Films with (11-20) faces and their electron affinity, band gap and ionisation energy

VASP 6.6.1 was used with rev-vdW-DF2 for all entries. The table holds electron affinity, band gap and ionisation energy. It covers 9 films with (11-20) faces. The structures came from an earlier relaxation. That relaxation used r2SCAN.

| crystal | crystal structure | film | electron affinity (eV) | band gap (eV) | ionisation energy (eV) |
|---|---|---|---|---|---|
| CdGeO3(11-20) | R-3c | 7.9 Å | 5.7 | 1.0 | 6.75 |
| ZnCdSe2(11-20) | P3m1 | 8.3 Å | 4.3 | 1.6 | 5.98 |
| GaInP2(11-20) | P3m1 | 6.0 Å | 4.6 | 1.1 | 5.68 |
| Ga3AlAs4(11-20) | P3m1 | 10.0 Å | 4.1 | 1.3 | 5.34 |
| Ca2TeSe(11-20) | R3m | 9.5 Å | 3.1 | 2.2 | 5.31 |
| AlGa2As3(11-20) | P3m1 | 10.0 Å | 4.4 | 0.8 | 5.21 |
| In2AsP(11-20) | R3m | 10.6 Å | 4.4 | 0.7 | 5.15 |
| InSb(11-20) | wurtzite | 6.9 Å | 4.4 | 0.7 | 5.07 |
| GeC5(11-20) | P3m1 | 8.3 Å | 4.6 | 0.5 | 5.06 |

The top value of the ionisation energy belongs to CdGeO3(11-20): 6.75 eV. The bottom value belongs to GeC5(11-20): 5.06 eV. A larger band gap mostly goes with a higher ionisation energy. The link is not strict. Ca2TeSe(11-20) and CdGeO3(11-20) break this trend. Ca2TeSe(11-20) has the larger band gap of the two, 2.2 eV against 1.0 eV. Yet its ionisation energy is lower: 5.31 eV against 6.75 eV.